Calculated onset of strong absorption and effective hole mass of crystals of three elements

Below are 12 crystals of three elements with their onset of strong absorption and effective hole mass, each calculated with HSE06 using VASP.

\begin{tabular}{lrr}
\hline
crystal & onset of absorption above 10 per μm (eV) & hole mass (mₑ) \\
\hline
Ge3PbTe4 (R3m) & 1.4 & 0.2 \\
MgPbP2 (I-42d) & 2.1 & 0.2 \\
ZnSnP2 (I-42d) & 2.7 & 0.2 \\
MgSiP2 (I-42d) & 3.6 & 0.4 \\
CaAg2S2 (P-3m1) & 3.7 & 0.5 \\
Al2TeS2 (I4\_1md) & 3.8 & 1.7 \\
Si5SnN8 (Pm) & 5.9 & 1.1 \\
ZnSiN2 (Pna2\_1) & 6.2 & 1.1 \\
YAlO3 (cubic perovskite) & 6.3 & 0.7 \\
Mg2PN3 (Cmc2\_1) & 6.4 & 1.1 \\
RbCdF3 (cubic perovskite) & 7.3 & 1.0 \\
MgSiO3 (R-3) & 8.8 & 2.1 \\
\hline
\end{tabular}

The onset of strong absorption is highest for MgSiO3, with 8.8 eV, and lowest for Ge3PbTe4, with 1.4 eV. There is a tendency for the effective hole mass and the onset of strong absorption to rise together, so a larger effective hole mass usually comes with a higher onset of strong absorption. The trend does not hold for Al2TeS2 and RbCdF3. With 1.7 mₑ against 1.0 mₑ, Al2TeS2 has the larger effective hole mass, and still its onset of strong absorption, at 3.8 eV, is lower than that of RbCdF3, at 7.3 eV.